For 10 crystals that contain arsenic, the table gives the volume per atom and density calculated with PET-MAD-S 1.6+D3(BJ) in UPET. No calculation is involved in the mean atomic mass, which is taken from the formula.

```json
[
  {"crystal": "AlInBiAs", "structure": "Pmm2", "volume per atom (Å³)": 29.56, "mean atomic mass (u)": 106, "density (g/cm³)": 5.978},
  {"crystal": "Al4AsP3", "structure": "P-43m", "volume per atom (Å³)": 20.79, "mean atomic mass (u)": 34, "density (g/cm³)": 2.753},
  {"crystal": "Ga2AsP", "structure": "P3m1", "volume per atom (Å³)": 21.17, "mean atomic mass (u)": 61, "density (g/cm³)": 4.811},
  {"crystal": "SiPbAs2", "structure": "R3m", "volume per atom (Å³)": 29.13, "mean atomic mass (u)": 96, "density (g/cm³)": 5.489},
  {"crystal": "CdAs2O6", "structure": "P-31m", "volume per atom (Å³)": 10.95, "mean atomic mass (u)": 40, "density (g/cm³)": 6.034},
  {"crystal": "ScAs", "structure": "zinc blende", "volume per atom (Å³)": 27.49, "mean atomic mass (u)": 60, "density (g/cm³)": 3.621},
  {"crystal": "SbAsI6", "structure": "R3", "volume per atom (Å³)": 38.78, "mean atomic mass (u)": 120, "density (g/cm³)": 5.128},
  {"crystal": "Ga5As2P3", "structure": "R3m", "volume per atom (Å³)": 20.89, "mean atomic mass (u)": 59, "density (g/cm³)": 4.700},
  {"crystal": "AlIn5As6", "structure": "P3m1", "volume per atom (Å³)": 27.03, "mean atomic mass (u)": 88, "density (g/cm³)": 5.378},
  {"crystal": "Ga2In3As4P", "structure": "Imm2", "volume per atom (Å³)": 25.16, "mean atomic mass (u)": 81, "density (g/cm³)": 5.375}
]
```

Volume per atom ranges from 10.95 Å³ for CdAs2O6 to 38.78 Å³ for SbAsI6. The table shows a tendency for a larger volume per atom to go along with a higher mean atomic mass. ScAs and Ga2In3As4P go against this tendency. The volume per atom of ScAs is larger (27.49 Å³ against 25.16 Å³), but its mean atomic mass is lower (60 u against 81 u).